# Table of work function and density of states near the Fermi level for films that contain molybdenum

Here we collect 9 films that contain molybdenum. For each, the work function and density of states near the Fermi level were calculated with r2SCAN, using VASP. We take the crystal structures as relaxed earlier with LDA.

```
crystal        crystal structure    film  work function (eV)  DOS within 0.2 eV of the Fermi level (states/eV per atom)
TiMo(010)                   Cmmm   9.2 Å                4.78                                                       0.97
W2Mo(110)                   Cmme   5.1 Å                4.30                                                       0.88
NbMoAs2(100)                Imm2   6.7 Å                4.31                                                       0.82
Mo2P2O(0001)                R-3m  18.6 Å                4.80                                                       0.72
W3Mo2(100)                  C2/m  12.8 Å                4.39                                                       0.68
Nb2W3Mo2(001)               C2/m  14.0 Å                4.04                                                       0.67
W3Mo(010)                   Cmmm   8.9 Å                4.80                                                       0.61
NiMo2B2(010)                Immm   4.5 Å                5.02                                                       0.27
MoO2(001)               P4_2/mnm   6.7 Å                3.84                                                       0.19
```

Knowing the work function of a crystal here tells us little about its density of states near the Fermi level. For the work function, the two extremes are NiMo2B2(010), at 5.02 eV, and MoO2(001), at 3.84 eV. TiMo(010) and W3Mo(010) have nearly the same work function (4.78 eV and 4.80 eV), yet their values of density of states near the Fermi level differ clearly: 0.97 states/eV per atom against 0.61 states/eV per atom.